### Change in volume per atom and distance to the site's neighbours for point defects in crystals that contain carbon

The table lists 6 point defects in crystals that contain carbon with their change in volume per atom and distance to the site's neighbours, calculated with r2SCAN in the unnamed code.

| crystal | crystal structure | defect | change in volume (%) | mean distance to neighbours (Å) |
|---|---|---|---|---|
| Hf4Nb2CN5 | P3m1 | 25% Sn | 6.1 | 2.7834 |
| LiC | Immm | Ca-doped, −1% biaxial strain in the (001) plane, cell of 64 atoms | 1.9 | 2.5309 |
| ZrHfC2 | R-3m | Cl-doped, cell of 64 atoms | 1.3 | 2.5235 |
| Ta3CN2 | Cm | P-doped, cell of 36 atoms | 2.8 | 2.3686 |
| Ti7TaC4 | R3m | Zr-doped, cell of 48 atoms | 0.9 | 2.2462 |
| Si8GeC7 | Pm | B-doped, cell of 32 atoms | -2.2 | 1.8160 |

The change in volume per atom of Hf4Nb2CN5 with 25% Sn, 6.1 %, is the largest change in volume per atom in the table. At the other end stands B-doped Si8GeC7 with -2.2 %. Where the distance to the site's neighbours is larger, the change in volume per atom is mostly larger too. Ca-doped LiC and P-doped Ta3CN2 run against this. Ca-doped LiC has the larger distance to the site's neighbours (2.5309 Å against 2.3686 Å), but its change in volume per atom, 1.9 %, is smaller than the 2.8 % of P-doped Ta3CN2.